The table lists the band gaps of 6 crystals that contain tungsten, calculated with LDA in SIESTA 5.4.2. Structures used here come from an earlier relaxation with HSE06. Unlike the other columns, the mean atomic mass follows directly from each formula.

| crystal | band gap (eV) | mean atomic mass (u) |
|---|---|---|
| MgWN2 (P6_3/mmc) | 1.0 | 59.0 |
| AlWO4 (C2/m) | 1.0 | 45.8 |
| WO3 (Pbcn) | 1.3 | 58.0 |
| Sc3In3WO12 (R3) | 3.0 | 45.0 |
| Sc3Ga3WO12 (R3) | 3.3 | 37.9 |
| Sc3Al3WO12 (R3) | 3.4 | 31.1 |

Going down the group gives a band gap that falls throughout: Sc3Al3WO12 3.4 eV, Sc3Ga3WO12 3.3 eV, Sc3In3WO12 3.0 eV. A larger band gap is, as a rule, accompanied by a lower mean atomic mass. The tendency does not hold for WO3 and AlWO4. Although the band gap of WO3, 1.3 eV, is larger than that of AlWO4, 1.0 eV, its mean atomic mass of 58.0 u is higher than the 45.8 u of AlWO4.